Overview of maximum atomic spin moments in crystals of two elements

For this table we calculated the maximum atomic spin moments of 10 crystals of two elements, using RPBE as implemented in SIESTA 5.4.2. The structures used here were relaxed beforehand with PBE. Keep in mind that the mean atomic mass comes from the chemical formula, not from the calculations.

| crystal | structure | max. spin moment of an atom (μB) | mean atomic mass (u) |
|---|---|---|---|
| MnPt3 | Cu3Au type | 3.97 | 160.04 |
| LuNi5 | P6/mmm | 0.39 | 78.07 |
| NbFe | CsCl type | 1.36 | 74.38 |
| Cr3Se4 | C2/m | 3.46 | 67.41 |
| YNi5 | P6/mmm | 0.36 | 63.73 |
| Zn8Co5 | I-43m | 1.39 | 62.90 |
| Ni2Cu | I4/mmm | 0.50 | 60.31 |
| FeNi | Cccm | 2.66 | 57.27 |
| FeNi | P4/mmm | 2.61 | 57.27 |
| NiO | rock salt | 1.54 | 37.35 |

Of all entries, YNi5 has the smallest maximum atomic spin moment and MnPt3 the largest, at 0.36 μB and 3.97 μB respectively. For these crystals, maximum atomic spin moment and mean atomic mass vary largely independently of each other.